Listed below are 12 oxygen-doped crystals with their density of states near the Fermi level and substitution energy. All values were computed with PBE using Quantum ESPRESSO.

```json
[
  {"crystal": "TaNbC2", "crystal structure": "P-6m2", "defect": "O-doped, cell of 32 atoms", "DOS within 0.4 eV of the Fermi level (states/eV per atom)": 0.25, "substitution energy (eV)": -2.4},
  {"crystal": "HfC", "crystal structure": "rock salt", "defect": "O-doped, cell of 32 atoms", "DOS within 0.4 eV of the Fermi level (states/eV per atom)": 0.17, "substitution energy (eV)": -4.1},
  {"crystal": "TiTa2C3", "crystal structure": "C2/m", "defect": "O-doped, −0.75% biaxial strain in the (11-20) plane, cell of 24 atoms", "DOS within 0.4 eV of the Fermi level (states/eV per atom)": 0.31, "substitution energy (eV)": -1.9},
  {"crystal": "NbN", "crystal structure": "NiAs type", "defect": "O-doped, cell of 36 atoms", "DOS within 0.4 eV of the Fermi level (states/eV per atom)": 0.19, "substitution energy (eV)": -0.8},
  {"crystal": "Zr2HfTiN4", "crystal structure": "R3m", "defect": "O-doped, cell of 32 atoms", "DOS within 0.4 eV of the Fermi level (states/eV per atom)": 0.36, "substitution energy (eV)": -1.5},
  {"crystal": "Hf2S", "crystal structure": "P6_3/mmc", "defect": "O-doped, cell of 24 atoms", "DOS within 0.4 eV of the Fermi level (states/eV per atom)": 0.42, "substitution energy (eV)": -0.9},
  {"crystal": "HfMoC", "crystal structure": "P3m1", "defect": "O-doped, cell of 27 atoms", "DOS within 0.4 eV of the Fermi level (states/eV per atom)": 0.53, "substitution energy (eV)": -2.2},
  {"crystal": "ZrHfN2", "crystal structure": "P-6m2", "defect": "O-doped, cell of 36 atoms", "DOS within 0.4 eV of the Fermi level (states/eV per atom)": 0.27, "substitution energy (eV)": -1.5},
  {"crystal": "Ti2NCl", "crystal structure": "P-6m2", "defect": "O-doped, cell of 36 atoms", "DOS within 0.4 eV of the Fermi level (states/eV per atom)": 0.59, "substitution energy (eV)": -1.6},
  {"crystal": "ZrN", "crystal structure": "NiAs type", "defect": "O-doped, cell of 36 atoms", "DOS within 0.4 eV of the Fermi level (states/eV per atom)": 0.28, "substitution energy (eV)": -1.7},
  {"crystal": "TiWPC", "crystal structure": "P-6m2", "defect": "O-doped, cell of 32 atoms", "DOS within 0.4 eV of the Fermi level (states/eV per atom)": 0.41, "substitution energy (eV)": -1.5},
  {"crystal": "Hf5C2N3", "crystal structure": "C2/m", "defect": "O-doped, cell of 30 atoms", "DOS within 0.4 eV of the Fermi level (states/eV per atom)": 0.23, "substitution energy (eV)": -1.3}
]
```

The highest substitution energy in the table belongs to O-doped NbN (-0.8 eV), the lowest to O-doped HfC (-4.1 eV). No clear relation between density of states near the Fermi level and substitution energy is apparent in this table. The 6 crystals that contain carbon have a mean substitution energy of -2.2 eV, against -1.3 eV for the others. Defect energies are given for neutral defects, with atoms exchanged with the pure elements.